For 8 films with (11-20) faces, the ionisation energy, band gap and electron affinity were calculated with LDA in CP2K 2026.2. The values are given below. Relaxation of the structures had been done with r2SCAN in advance.

<table>
<tr><th>crystal</th><th>crystal structure</th><th>film</th><th>ionisation energy (eV)</th><th>band gap (eV)</th><th>electron affinity (eV)</th></tr>
<tr><td>Cd5Te4S(11-20)</td><td>R3m</td><td>4.5 Å</td><td>5.70</td><td>2.0</td><td>3.648</td></tr>
<tr><td>LaSeF(11-20)</td><td>P6_3/mmc</td><td>8.4 Å</td><td>5.23</td><td>2.0</td><td>3.208</td></tr>
<tr><td>CdPbSeS(11-20)</td><td>R3m</td><td>4.0 Å</td><td>5.32</td><td>1.6</td><td>3.707</td></tr>
<tr><td>In3P2N(11-20)</td><td>P3m1</td><td>3.9 Å</td><td>5.64</td><td>1.6</td><td>4.087</td></tr>
<tr><td>MnZnS2(11-20)</td><td>P3m1</td><td>3.8 Å</td><td>5.33</td><td>1.0</td><td>4.305</td></tr>
<tr><td>CdPb4Te4S(11-20)</td><td>R3m</td><td>8.8 Å</td><td>5.00</td><td>0.9</td><td>4.097</td></tr>
<tr><td>ScGa3C3(11-20)</td><td>P-6m2</td><td>6.9 Å</td><td>3.96</td><td>0.3</td><td>3.661</td></tr>
<tr><td>La2ZnNiO6(11-20)</td><td>R-3</td><td>5.5 Å</td><td>6.27</td><td>0.2</td><td>6.045</td></tr>
</table>

The band gap and the electron affinity tend to move in opposite directions. An exception is In3P2N(11-20): its band gap is larger than that of ScGa3C3(11-20) (1.6 eV against 0.3 eV), yet its electron affinity is larger (4.087 eV against 3.661 eV).